Crystals that contain selenium: effective hole mass and band gap

None of the values in this table are measured. The effective hole mass and band gap of these 8 crystals that contain selenium come from PBE calculations carried out in FLEUR MaX-R8.1. Keep in mind that the structures were not relaxed with the same method: the relaxation was done with r2SCAN. The mean atomic mass follows from the formula of each crystal and was not calculated.

```
crystal       structure  hole mass (mₑ)  band gap (eV)  mean atomic mass (u)
SrSe          rock salt            0.43           2.23                  83.3
MgPb2SeS2        I4/mmm            0.42           0.99                  97.0
LiAsSe2            C2/m            0.36           0.45                  60.0
ScTlSe2            R-3m            0.24           0.59                 101.8
Y3BiSe2O4          Amm2            0.62           1.74                  69.8
CdPbSe2           P-4m2            0.68           0.77                 119.4
RbAgSe     half-Heusler            0.28           0.43                  90.8
TlAg3Se2           C2/m            0.26           0.41                 114.3
```

If we sort the table by effective hole mass, CdPbSe2 comes out on top with 0.68 mₑ and ScTlSe2 at the bottom with 0.24 mₑ. In most cases, going to a crystal with a larger band gap also brings a larger effective hole mass.

SrSe and CdPbSe2 run against this: SrSe has the larger band gap (2.23 eV against 0.77 eV), yet its effective hole mass is smaller (0.43 mₑ against 0.68 mₑ). Another pair that goes against the trend is ScTlSe2 and RbAgSe. The band gap of ScTlSe2 is larger, 0.59 eV versus 0.43 eV, but its effective hole mass of 0.24 mₑ is smaller than the 0.28 mₑ of RbAgSe.